Calculated elastic constant C12 and shear modulus for crystals of three elements

Unnamed-code calculations at the PBE level provide the elastic constant C12 and shear modulus listed here for 10 crystals of three elements.

| crystal | C12 (GPa) | shear modulus (GPa) |
|---|---|---|
| Sc3AlN4 (I4/mmm) | 110.0 | 154 |
| Al5GaN6 (P31m) | 124.4 | 117 |
| Al3GaO6 (R-3) | 130.6 | 111 |
| Sc5PN4 (R-3m) | 104.7 | 111 |
| GaInO3 (R32) | 150.1 | 69 |
| AgSbO3 (Fd-3m) | 87.9 | 61 |
| In4SbP3 (P3m1) | 39.7 | 24 |
| Ga2CdSe4 (I-4) | 20.2 | 19 |
| Ba6GaN5 (P6_3/mcm) | 47.8 | 13 |
| NaReO4 (I4_1/a) | 6.6 | 9 |

With 150.1 GPa, GaInO3 has the highest elastic constant C12 listed, while NaReO4 has the lowest at 6.6 GPa. As a rule, a higher elastic constant C12 goes with a higher shear modulus in this table, though not in every case.

Not every pair follows this. For GaInO3, the elastic constant C12 is higher than for Sc3AlN4 (150.1 GPa against 110.0 GPa), but the shear modulus is lower (69 GPa against 154 GPa). The 3 crystals that contain aluminium have a mean elastic constant C12 of 121.7 GPa, the others one of 65.3 GPa.